Maximum atomic spin moment and lattice parameter c of crystals of space group Pbam that contain indium

The table listed the maximum atomic spin moment and lattice parameter c of 11 crystals of space group Pbam that contain indium, calculated with PBE in VASP. Unlike the other columns, the mean atomic mass was derived from the formula rather than calculated.

| crystal | mean atomic mass (u) | max. spin moment of an atom (μB) | c (Å) |
|---|---|---|---|
| Lu5Cr2In4 | 131 | 3.13 | 3.55 |
| Lu5Cr2Al2In2 | 115 | 2.95 | 3.47 |
| Sc5Cr2In4 | 72 | 2.87 | 3.35 |
| La2InFeNi | 101 | 1.94 | 4.08 |
| Lu5In4Fe2 | 131 | 1.65 | 3.58 |
| Hf3V2In4Ru2 | 118 | 0.00 | 3.21 |
| Lu5In4Co2 | 132 | 0.00 | 3.51 |
| Y5In4Co2 | 93 | 0.00 | 3.58 |
| In2Ni5As | 75 | 0.00 | 4.09 |
| Lu5In4Ni2 | 132 | 0.00 | 3.54 |
| Sc5In4Co2 | 73 | 0.00 | 3.35 |

- Of the crystals listed, In2Ni5As had the largest lattice parameter c, 4.09 Å, and Hf3V2In4Ru2 had the smallest lattice parameter c, 3.21 Å.
- The lattice parameter c of a crystal here gave no useful indication of its mean atomic mass.
- With a lattice parameter c of 4.08 Å, La2InFeNi was close to In2Ni5As (4.09 Å), but its mean atomic mass of 101 u differed clearly from the 75 u of In2Ni5As.
- A mean lattice parameter c of 3.90 Å was found for the 3 crystals that contain nickel, compared with 3.45 Å for the remainder.